### Calculated effective hole mass, effective electron mass and band gap of crystals of space group Cm

Calculations with VASP 6.6.1 at the mBJ level have now been completed for 10 crystals of space group Cm, and the table gives their effective hole mass, effective electron mass and band gap. The crystal structures used here had been relaxed beforehand with r2SCAN. Mean atomic masses were taken from the formulas, not from the calculations.

| crystal | hole mass (mₑ) | mean atomic mass (u) | electron mass (mₑ) | band gap (eV) |
|---|---|---|---|---|
| Zn5Te4Se | 0.4 | 92 | 0.17 | 2.315 |
| AlGaIn4N6 | 0.5 | 53 | 0.18 | 1.678 |
| AlGa2In3N6 | 0.6 | 50 | 0.20 | 2.041 |
| MgZnTe2 | 0.5 | 86 | 0.22 | 2.809 |
| MgZnSe2 | 0.6 | 62 | 0.23 | 3.397 |
| AlGa6InN8 | 0.8 | 42 | 0.24 | 2.583 |
| MgZnS2 | 0.8 | 38 | 0.31 | 4.400 |
| MgZnO2 | 1.7 | 30 | 0.41 | 3.911 |
| NaLiY2Se4 | 0.6 | 65 | 0.54 | 2.055 |
| K2Na2H4Se3S | 1.4 | 33 | 0.72 | 4.547 |

For effective electron mass, the range runs from 0.17 mₑ for Zn5Te4Se up to 0.72 mₑ for K2Na2H4Se3S. Crystals with a larger effective hole mass mostly have a larger effective electron mass as well, though not in every case. The trend does not hold for AlGa6InN8 and NaLiY2Se4. Although AlGa6InN8 has the larger effective hole mass (0.8 mₑ against 0.6 mₑ), its effective electron mass is smaller: 0.24 mₑ against 0.54 mₑ.